## A comparison of effective electron mass and band gap in crystals that contain sulfur

The table gives calculated values of the effective electron mass and band gap for 8 crystals that contain sulfur. The calculations were done in SIESTA with PBE. Unlike the other columns, the mean atomic mass was not calculated in the runs but simply worked out from the formula.

| crystal | structure | electron mass (mₑ) | mean atomic mass (u) | band gap (eV) |
|---|---|---|---|---|
| Ba3Zr2S7 | I4/mmm | 0.25 | 68 | 0.41 |
| LaCuS2 | P2_1/c | 0.50 | 67 | 1.32 |
| CdZnS2 | P3m1 | 0.15 | 60 | 1.45 |
| LiGaTeS | Aem2 | 0.25 | 59 | 0.78 |
| Mg3CdSe2S2 | P3m1 | 0.21 | 51 | 2.18 |
| K3SbS4 | R3c | 0.78 | 46 | 2.00 |
| Zr2SO3 | Pmm2 | 0.65 | 44 | 1.75 |
| BaLiB3S6 | Cc | 1.50 | 34 | 2.82 |

In most cases, a crystal with a larger band gap has a lower mean atomic mass. An exception is Mg3CdSe2S2: its band gap is larger than that of Zr2SO3 (2.18 eV against 1.75 eV), yet its mean atomic mass is higher (51 u against 44 u). BaLiB3S6 has the largest band gap in the table (2.82 eV), while the smallest band gap belongs to Ba3Zr2S7 (0.41 eV).

The band gaps from PBE are usually below the measured band gaps.